The following table gives calculated values of the Fermi velocity and density of states near the Fermi level for 12 crystals with the bcc structure. All calculations were carried out with r2SCAN in Quantum ESPRESSO. Before these calculations, the structures had been relaxed with a different method, PBEsol.

```
crystal  mean Fermi velocity (×10⁵ m/s)  DOS within 0.2 eV of the Fermi level (states/eV per atom)
Sr                                2.994                                                       1.21
Zr                                4.378                                                       1.61
Ba                                4.475                                                       1.15
Fe                                5.131                                                       0.62
Co                                5.150                                                       0.90
Cs                                5.826                                                       1.18
Nb                                6.071                                                       1.39
Ta                                6.192                                                       1.26
Rb                                8.147                                                       0.80
Mo                                8.463                                                       0.54
Na                               11.497                                                       0.43
Si                               19.487                                                       0.42
```

In most cases, a crystal with a higher density of states near the Fermi level than another had a lower Fermi velocity. This did not hold for Nb and Ba. The density of states near the Fermi level of Nb was higher (1.39 states/eV per atom against 1.15 states/eV per atom), while its Fermi velocity was higher (6.071 ×10⁵ m/s against 4.475 ×10⁵ m/s). The highest Fermi velocity in the table was that of Si, 19.487 ×10⁵ m/s, and the lowest was that of Sr, 2.994 ×10⁵ m/s.